**Calculated electronic permittivities for crystals that contain zirconium**

This entry covers 10 crystals that contain zirconium. Their electronic permittivities come from r2SCAN calculations run in the unnamed plane-wave code. The mean atomic mass in the table is not a calculated result. It follows directly from the formula.

```
crystal     structure  electronic relative permittivity  mean atomic mass (u)
Cs2ZrBr6        Fm-3m                               3.2                 92.94
ZrTiCo2As2      P-4m2                              17.5                 67.80
ZrTiPb2O6        I4mm                               6.0                 64.95
ZrHfO4          P-4m2                               4.9                 55.62
Sr2ZrPdO6       Fm-3m                               5.8                 46.89
ZrO2             Pbcn                               4.7                 41.07
Zr3TiN4O2        Amm2                               5.8                 40.96
ZrTiO4         I4_1md                               5.7                 33.85
ZrTi3N4O2        Amm2                               7.1                 32.29
ZrTi3O8            Pm                               3.7                 30.23
```

ZrTiCo2As2 has the highest electronic permittivity in the table, at 17.5, and Cs2ZrBr6 the lowest, at 3.2. No clear link between the mean atomic mass and the electronic permittivity shows up in these results.